### Films that contain potassium compared by ionisation energy and band gap

The following 6 films that contain potassium were calculated with PBEsol, using CP2K 2026.2. For each crystal the table shows the ionisation energy and band gap. Structural relaxation was done beforehand with r2SCAN.

```
crystal       crystal structure    film  ionisation energy (eV)  band gap (eV)
KClO3(010)               P2_1/m   8.4 Å                     6.6           5.07
KLaTiO4(100)             P4/nmm   7.6 Å                     4.6           2.96
KLuS2(11-20)               R-3m   6.0 Å                     4.2           1.86
RbK2Cl3(010)               Immm   6.4 Å                     6.1           4.87
KSeCN(010)                 Pbcm  16.7 Å                     5.5           3.61
CsKF2(110)               P4/mmm  11.4 Å                     5.2           4.62
```

The band gap and the ionisation energy tend to go together in this table: a larger band gap usually comes with a higher ionisation energy. The trend does not hold for CsKF2(110) and KSeCN(010). The band gap is 4.62 eV for CsKF2(110) and 3.61 eV for KSeCN(010), while the ionisation energy is 5.2 eV and 5.5 eV respectively, so the ionisation energy of CsKF2(110) is lower.